### Computed values for crystals that contain titanium: formation energy, shear modulus and elastic constant C33

The following table contains the formation energy, shear modulus and elastic constant C33 of 17 crystals that contain titanium. None of the values are measured. They were obtained from calculations with PET-MAD-S 1.6 in UPET 0.3.1.

```
crystal      structure  formation energy (eV/atom)  shear modulus (GPa)  C33 (GPa)
MgTiB4          P6/mmm                       -0.65                  148      315.5
ScTiCN             R3m                       -1.50                  174      472.2
TiWC              P3m1                       -0.58                  103      429.6
TiNb3           P4/mmm                        0.03                   13      129.4
TiSi2C3         P6_3mc                       -0.26                  122      434.9
HfTi2CN2        I4/mmm                       -1.66                  161      585.2
HfTiVN3           P3m1                       -1.70                  144      411.9
Ti3S4           P6_3/m                       -1.70                   50      139.7
TiAlCN             R3m                       -1.03                  199      632.6
TiMoSiC            R3m                       -0.52                  100      351.4
Cs4TiSnCl12     P4/mmm                       -1.99                    6       15.9
TiGaAgRu         I-4m2                       -0.24                   46      210.9
TiMoGe2           P4mm                       -0.30                   86      346.7
Zr2TiZn         P4/mmm                       -0.12                   25       96.1
Hf2TiC3         I4/mmm                       -1.06                  176      483.8
TiTa2Nb2Ru5     P4/mmm                       -0.42                   51      209.2
TiAl6W          P4/mmm                       -0.33                   90      277.0
```

Among the crystals in the table, TiAlCN has the highest elastic constant C33, at 632.6 GPa, and Cs4TiSnCl12 the lowest, at 15.9 GPa. A higher elastic constant C33 usually goes together with a higher shear modulus in this table. Not every pair follows this rule. With 429.6 GPa against 315.5 GPa, TiWC has a higher elastic constant C33 than MgTiB4, but its shear modulus is lower: 103 GPa compared with 148 GPa. The mean elastic constant C33 is 484.2 GPa among the 7 crystals that contain carbon and 215.2 GPa among those that do not.